Values of band gap and mean nearest-neighbour distance are given for 18 sheets that contain bismuth. All were calculated with PBEsol in GPAW 26.7.0.

```
crystal,band gap (eV),mean nearest-neighbour distance (Å)
GeSnBi4Se8,0.000,2.81
BaBi2Te4,1.098,3.17
MnBiSbSe4,0.293,2.74
BiBrO,2.352,2.60
InBiBr6,2.905,2.71
Bi4Sb2Te6S3,0.700,2.88
SnBi2Te4,0.698,3.08
Bi2Br5Cl,3.002,2.81
Bi3SbAs2Te6Se3,0.503,2.85
GaGeBiSe4,0.326,2.63
GeBi2Te3Se,0.740,2.95
BiSbBr6,2.530,2.82
Ga2BiSbTe3Se3,0.728,2.61
SnBiSbS4,0.560,2.75
CoBi2Te4,0.000,2.84
BiSbSeS2,0.758,2.75
InBi2SbTe6,0.344,2.98
Bi2BrCl5,3.254,2.73
```

The data give no consistent trend of band gap with mean nearest-neighbour distance.